Table of formation energy, maximum atomic spin moment and degree of spin polarisation near the Fermi level for crystals that contain cobalt

SIESTA 5.4.2 was used to calculate formation energy, maximum atomic spin moment and degree of spin polarisation near the Fermi level at the BLYP level for 10 crystals that contain cobalt, and the table reports the values obtained.

```
crystal,formation energy (eV/atom),max. spin moment of an atom (μB),degree of spin polarisation (%)
Co3Pd (C2/m),0.08,1.77,74.66
Mn2CoSnO6 (R3),-1.48,4.07,99.95
Co3Cu (C2/m),0.10,1.65,70.28
CoAgO2 (P4/mmm),-0.35,2.62,72.11
CoNi (NiAs type),0.00,1.67,72.81
CoRu3 (Pmm2),0.07,0.74,0.86
CoCu (NiAs type),0.14,1.57,65.94
CoRu (CsCl type),0.32,1.48,37.54
AlCo3 (Immm),-0.21,1.53,63.16
CoRu (NiAs type),0.18,1.33,13.51
```

Crystals with a larger maximum atomic spin moment mostly have a higher degree of spin polarisation near the Fermi level as well. Compare CoAgO2 (maximum atomic spin moment 2.62 μB, degree of spin polarisation near the Fermi level 72.11 %) with Co3Pd (maximum atomic spin moment 1.77 μB, degree of spin polarisation near the Fermi level 74.66 %). Here the crystal with the larger maximum atomic spin moment has the lower degree of spin polarisation near the Fermi level.